The following 13 films with (110) faces were calculated with RPBE, using VASP 6.6.1. For each crystal the table shows the minimum direct gap and electron affinity. Before these calculations, the structures were relaxed with a different method, PBE.

| crystal | crystal structure | film | minimum direct gap (eV) | electron affinity (eV) |
|---|---|---|---|---|
| SrS(110) | rock salt | 12.8 Å | 2.221 | 1.829 |
| ScN(110) | rock salt | 6.4 Å | 1.185 | 2.315 |
| SiGe(110) | zinc blende | 6.0 Å, H-capped | 1.621 | 3.094 |
| BeSiN2(110) | I-42d | 5.8 Å | 3.083 | 3.122 |
| CdTe(110) | zinc blende | 4.7 Å | 2.007 | 3.317 |
| PbSe(110) | rock salt | 13.2 Å | 1.038 | 3.567 |
| SiO2(110) | rutile | 6.0 Å | 4.011 | 3.997 |
| InN(110) | zinc blende | 3.6 Å | 1.198 | 4.120 |
| ZnO(110) | zinc blende | 4.9 Å | 1.544 | 4.153 |
| AgCl(110) | rock salt | 11.9 Å | 1.224 | 4.395 |
| K3Ag2Cl5(110) | – | 11 Å, Ag at the surface | 2.483 | 4.478 |
| TiSiO4(110) | I4_1md | 4.4 Å | 3.374 | 4.574 |
| HfSiO4(110) | F-43m | 11.7 Å | 0.711 | 4.699 |

For this set of crystals, the minimum direct gap does not follow the electron affinity in any obvious way. The minimum direct gap is largest for SiO2(110) (4.011 eV) and smallest for HfSiO4(110) (0.711 eV).